A table of band gap and ionisation energy for films with (001) faces

Each row of the table is one of 13 films with (001) faces. The band gap and ionisation energy are given for each. The calculations used PBE and were run in VASP.

| crystal | crystal structure | film | band gap (eV) | ionisation energy (eV) |
|---|---|---|---|---|
| YTaO4(001) | P2_1 | 16.1 Å | 2.452 | 3.56 |
| ScAlO3(001) | C2/m | 11.5 Å | 3.363 | 6.45 |
| YSc4N5(001) | I4/m | 6.9 Å | 0.240 | 3.38 |
| CsCl(001) | rock salt | 14.2 Å | 4.622 | 5.76 |
| CsAgCl2(001) | Cmcm | 5.8 Å | 2.849 | 5.45 |
| GeO2(001) | Pa-3 | 9.5 Å | 1.971 | 7.54 |
| NaSb(001) | P2_1/c | 16.7 Å | 0.673 | 3.45 |
| Ge(001) | diamond | 18.7 Å, H-capped | 0.355 | 4.46 |
| Nb3N5(001) | Cmcm | 10.3 Å | 0.910 | 4.77 |
| MgF2(001) | Pa-3 | 7.5 Å | 5.352 | 8.14 |
| TiCu4S4(001) | I-42m | 10.7 Å | 0.913 | 5.56 |
| SiGe(001) | Pmma | 11.2 Å, H-capped | 1.161 | 4.82 |
| Na3AsS4(001) | P-42_1c | 14.4 Å | 1.742 | 5.94 |

- In this set, MgF2(001) has the highest ionisation energy: 8.14 eV. YSc4N5(001) lies at the other end, with 3.38 eV.
- Now compare band gap and ionisation energy. Crystals with a larger band gap mostly have a higher ionisation energy as well. This is a tendency, not a strict rule.
- Not every pair follows the trend. For YTaO4(001) the band gap is 2.452 eV and the ionisation energy is 3.56 eV. For TiCu4S4(001) they are 0.913 eV and 5.56 eV. So YTaO4(001) has the larger band gap, but its ionisation energy is lower.
- CsCl(001) and GeO2(001) likewise go against the tendency. With 4.622 eV, CsCl(001) has a larger band gap than GeO2(001), which has 1.971 eV. But the ionisation energy of CsCl(001) is lower: 5.76 eV, compared with 7.54 eV for GeO2(001).